### Crystals that contain phosphorus: calculated mean nearest-neighbour distance, c-axis lattice thermal conductivity at 300 K and density

I calculated the mean nearest-neighbour distance, c-axis lattice thermal conductivity at 300 K and density of 9 crystals that contain phosphorus with PET-MAD-S 1.6, using UPET, and collect the results in the table below. The mean atomic mass follows from the formula and does not depend on the calculations.

| crystal | structure | mean nearest-neighbour distance (Å) | c-axis lattice thermal conductivity at 300 K (W/(m K)) | mean atomic mass (u) | density (g/cm³) |
|---|---|---|---|---|---|
| KMgP | P4/nmm | 2.8917 | 2.3 | 31 | 2.09 |
| CaCd2P2 | P-3m1 | 2.6938 | 3.1 | 65 | 4.84 |
| In3SbAsP | P3m1 | 2.6280 | 9.8 | 95 | 5.36 |
| Ga3SbP2 | I-4m2 | 2.4286 | 19.4 | 65 | 4.75 |
| Al2InP3 | I-4m2 | 2.4072 | 20.7 | 44 | 3.27 |
| Ga3P2N | I-4m2 | 2.1904 | 29.3 | 48 | 4.66 |
| Ga2InP3 | P3m1 | 2.3865 | 30.6 | 58 | 4.36 |
| GaSiP | R3m | 2.3239 | 40.7 | 43 | 3.53 |
| GaBP2 | P-4m2 | 2.1091 | 68.2 | 36 | 3.80 |

The calculated density is lowest for KMgP, with 2.09 g/cm³, and highest for In3SbAsP, with 5.36 g/cm³. On the whole, the density rises with the mean atomic mass: where the mean atomic mass is higher, the density is mostly higher too. An exception is Al2InP3: its mean atomic mass of 44 u is higher than that of GaBP2 (36 u), but its density is lower, 3.27 g/cm³ compared with 3.80 g/cm³. The lower density of Al2InP3 compared with GaBP2, despite its heavier atoms, follows from its volume per atom: 22.1 Å³ for Al2InP3 against 15.6 Å³ for GaBP2.